Below are the mean nearest-neighbour distance, surface energy, work function and density of states near the Fermi level of 6 films that contain palladium. None of these numbers are measured. They come from rev-vdW-DF2 calculations done in CP2K.

```
crystal        crystal structure    film  mean nearest-neighbour distance (Å)  surface energy (J/m²)  work function (eV)  DOS within 0.2 eV of the Fermi level (states/eV per atom)
PdPtSi2(100)              Pmn2_1   5.3 Å                                 2.41                   1.65                4.89                                                        0.4
HfPdBi(110)                 I4mm   7.2 Å                                 2.81                   1.21                4.10                                                        0.9
PdSn(001)                   Pnma  12.6 Å                                 2.72                   1.09                4.35                                                        0.5
BaPdAs(11-20)              P-6m2   6.5 Å                                 2.78                   0.92                3.28                                                        1.1
PdTeSe(11-20)               P3m1   9.8 Å                                 2.55                   0.82                4.84                                                        0.3
PdTe(10-10)            NiAs type   7.2 Å                                 2.78                   0.63                4.88                                                        0.6
```

Looking at the density of states near the Fermi level, the range runs from 0.3 states/eV per atom for PdTeSe(11-20) up to 1.1 states/eV per atom for BaPdAs(11-20). The density of states near the Fermi level and the mean nearest-neighbour distance broadly move together here. A higher density of states near the Fermi level usually means a larger mean nearest-neighbour distance, though not in every case. The trend does not hold everywhere. PdPtSi2(100) has a higher density of states near the Fermi level than PdTeSe(11-20) (0.4 states/eV per atom vs. 0.3 states/eV per atom), and still its mean nearest-neighbour distance (2.41 Å) is smaller than that of PdTeSe(11-20) (2.55 Å).